Calculations with WC in SIESTA have now been completed for 6 crystals that contain lanthanum, and the table presents the resulting effective hole masses. All calculations start from structures that had previously been relaxed with r2SCAN. It should be stated that the mean atomic mass follows from the formula alone and is not a calculated quantity.

| crystal | structure | mean atomic mass (u) | hole mass (mₑ) |
|---|---|---|---|
| LaY5Nb2O14 | C2/m | 45 | 1.95 |
| La2Sn2O7 | Fd-3m | 57 | 1.06 |
| LaLuY2O6 | Pm | 59 | 1.03 |
| La3Y3Nb2O14 | C2 | 50 | 1.71 |
| NaLaZr2O6 | Pmma | 44 | 1.83 |
| La2YNbO7 | Ama2 | 52 | 1.68 |

Where the effective hole mass is larger, the mean atomic mass is usually lower. One departure from the trend concerns LaY5Nb2O14 and NaLaZr2O6. With an effective hole mass of 1.95 mₑ, LaY5Nb2O14 lies above NaLaZr2O6 at 1.83 mₑ, but its mean atomic mass, 45 u, is higher than that of NaLaZr2O6, 44 u.

The present calculations do not address whether all of these crystals can be made. Certain of them exist only on paper.